Each row of the table is one of 14 films with (100) faces, and the columns give the electron affinity and surface energy. These values were obtained by calculation with PBEsol in VASP.

| crystal | crystal structure | film | electron affinity (eV) | surface energy (J/m²) |
|---|---|---|---|---|
| Cd5TeSe2S2(100) | I-4m2 | 6.5 Å | 4.17 | 0.37 |
| KMgBi(100) | P4/nmm | 7.3 Å | 3.25 | 0.45 |
| GaInS2(100) | Pmn2_1 | 7.6 Å | 4.73 | 0.46 |
| TiO2(100) | C2/m | 5.8 Å | 4.65 | 0.48 |
| LaYV2O8(100) | I-4m2 | 3.6 Å | 3.57 | 0.57 |
| LiBeAs(100) | P4/nmm | 7.5 Å | 2.85 | 0.71 |
| GaAlP2(100) | Pmn2_1 | 3.8 Å | 3.87 | 0.73 |
| AlB2PN2(100) | Imm2 | 6.7 Å | 4.15 | 0.88 |
| AlGa4P5(100) | I-4m2 | 7.7 Å | 4.29 | 0.89 |
| Sc2O3(100) | C2/m | 22.6 Å | 2.80 | 1.04 |
| Sc3AlN4(100) | I4/mmm | 8.8 Å | 3.24 | 1.22 |
| SiGeO4(100) | Pmn2_1 | 5.6 Å | 5.31 | 1.23 |
| Ti2O3(100) | Pnma | 3.9 Å | 4.13 | 1.23 |
| GaAl3N4(100) | Pmn2_1 | 4.7 Å | 3.65 | 2.37 |

Start by finding the ends of the range. SiGeO4(100) has the largest electron affinity in the table, 5.31 eV, and Sc2O3(100) has the smallest electron affinity, 2.80 eV. For surface energy and electron affinity, this table shows no clear relation. For Sc3AlN4(100), the surface energy is 1.22 J/m² and the electron affinity is 3.24 eV. For SiGeO4(100), the surface energy is 1.23 J/m², close to that of Sc3AlN4(100), but the electron affinity is 5.31 eV.